# Table of minimum optical phonon frequency, maximum zone-centre phonon frequency without LO shift and volume per atom for crystals of space group C222

I ran PET-OMat-S calculations in UPET for 13 crystals of space group C222. The table gives their minimum optical phonon frequency, maximum zone-centre phonon frequency without LO shift and volume per atom.

\begin{tabular}{lrrr}
\hline
crystal & min. optical phonon at Γ (cm⁻¹) & max. phonon at Γ, no LO shift (cm⁻¹) & volume per atom (Å³) \\
\hline
Hf2TiSi6 & 87.5 & 359.1 & 15.6 \\
ZrTaNb2Si8 & 113.5 & 411.4 & 15.2 \\
Co2NiCu2Ru3 & 92.5 & 268.5 & 12.2 \\
ZrHfV2O8 & -776.5 & 807.2 & 12.9 \\
TiAl8Pt3 & -47.0 & 391.1 & 17.0 \\
CdNiGe8 & 24.3 & 207.8 & 19.0 \\
ZrTi2MoO8 & -116.7 & 758.3 & 12.9 \\
TaV2Ge6 & 101.6 & 268.1 & 15.4 \\
Ta3Si4Ge2 & 97.5 & 391.8 & 15.3 \\
HfTi2MoO8 & -97.4 & 776.5 & 12.8 \\
Zr2NbGe6 & 83.6 & 244.6 & 17.7 \\
V2Zn5In & 57.7 & 220.9 & 15.9 \\
Ta2NbSi6 & 114.0 & 395.0 & 14.7 \\
\hline
\end{tabular}

- Crystals with a larger volume per atom mostly have a lower maximum zone-centre phonon frequency without LO shift. It is a tendency, not a strict rule.
- ZrTaNb2Si8 and Co2NiCu2Ru3 go against this. ZrTaNb2Si8 has the larger volume per atom, 15.2 Å³ against 12.2 Å³. Yet its maximum zone-centre phonon frequency without LO shift is higher, 411.4 cm⁻¹ against 268.5 cm⁻¹.
- For the 3 crystals that contain oxygen, I get a mean maximum zone-centre phonon frequency without LO shift of 780.7 cm⁻¹. The remaining ones give 315.8 cm⁻¹.

A phonon frequency below zero in the table is really an imaginary frequency. That means the structure would not stay in this form.